## Change in volume per atom and distance to the site's neighbours in bismuth-doped crystals, calculated values

This table covers 13 bismuth-doped crystals. It shows the change in volume per atom and distance to the site's neighbours of each. The values were computed with MACE-MPA-0, using MACE 0.3.16.

| crystal | crystal structure | defect | change in volume (%) | mean distance to neighbours (Å) |
|---|---|---|---|---|
| Sr2RuO4 | I4/mmm | Bi-doped, cell of 35 atoms | 6.4 | 2.25 |
| Hf2CN | P-3m1 | Bi-doped, cell of 36 atoms | 1.7 | 2.47 |
| MoN | P6_3/mmc | Bi-doped, cell of 32 atoms | 3.3 | 2.40 |
| TiMo3N4 | P-6m2 | Bi-doped, cell of 32 atoms | 3.3 | 2.41 |
| Si3Ge3N8 | C2 | Bi-doped, cell of 28 atoms | 6.2 | 2.24 |
| SiGeO4 | P2_1/c | Bi-doped, cell of 48 atoms | 3.5 | 2.10 |
| Co3Sn2S2 | R-3m | Bi-doped, cell of 28 atoms | 1.1 | 2.78 |
| Mg3Zn5O8 | Imm2 | Bi-doped, cell of 32 atoms | 3.7 | 2.28 |
| MnAl2O4 | spinel | Bi-doped, cell of 56 atoms | 1.8 | 2.18 |
| CoCl2 | I-42d | Bi-doped, cell of 30 atoms | 3.9 | 2.64 |
| Au5Sn | R32 | Bi-doped, cell of 24 atoms | 1.4 | 3.07 |
| Zn4SeS3 | Pmm2 | Bi-doped, cell of 32 atoms | 1.5 | 2.61 |
| ZnAg2GeTe4 | I-4 | Bi-doped, cell of 32 atoms | 0.2 | 2.79 |

Bi-doped Au5Sn has the largest distance to the site's neighbours in the table, at 3.07 Å. Bi-doped SiGeO4 has the smallest, at 2.10 Å. Crystals with a larger change in volume per atom mostly have a smaller distance to the site's neighbours. This is a tendency, not a strict rule. Bi-doped CoCl2 and Bi-doped MnAl2O4 go against this tendency. Bi-doped CoCl2 has the larger change in volume per atom, 3.9 % against 1.8 %. Yet its distance to the site's neighbours is larger, 2.64 Å against 2.18 Å. Bi-doped Sr2RuO4 and Bi-doped SiGeO4 are also an exception. Bi-doped Sr2RuO4 has the larger change in volume per atom, with 6.4 % against 3.5 %. Yet its distance to the site's neighbours is larger, with 2.25 Å against 2.10 Å. Consider the 4 crystals that contain oxygen. On average their distance to the site's neighbours is 2.20 Å. The other crystals average 2.60 Å.